## Calculated formation energy, effective electron mass, band gap and volume per atom of crystals that contain oxygen

This step of the workflow collects the formation energy, effective electron mass, band gap and volume per atom of 7 crystals that contain oxygen, each calculated with PBEsol using VASP.

```
crystal     structure  formation energy (eV/atom)  electron mass (mₑ)  band gap (eV)  volume per atom (Å³)
ScAlCdO4          R3m                     −2.4127                0.32          1.706                 12.28
LiHf2BiO6       I-42m                     −2.7079                0.46          2.294                 12.80
NaBO2           I-42d                     −2.2782                0.55          6.122                  8.52
BaSrZrTiO6       Pmmm                     −3.2993                0.58          2.272                 13.31
Ta3VO10           P-4                     −2.7302                0.64          2.060                 13.63
Sn2Pb3O7         Cmcm                     −1.4083                0.77          2.033                 14.50
Si3SnO8          Fmm2                     −2.4552                0.88          3.470                 20.06
```

As a general tendency, the effective electron mass and the volume per atom rise together: crystals whose effective electron mass is larger usually have a larger volume per atom. This does not hold for NaBO2 and ScAlCdO4. Although NaBO2 has the larger effective electron mass of the two (0.55 mₑ against 0.32 mₑ), its volume per atom is smaller, at 8.52 Å³ against 12.28 Å³. The volume per atom ranges from 8.52 Å³ for NaBO2 to 20.06 Å³ for Si3SnO8.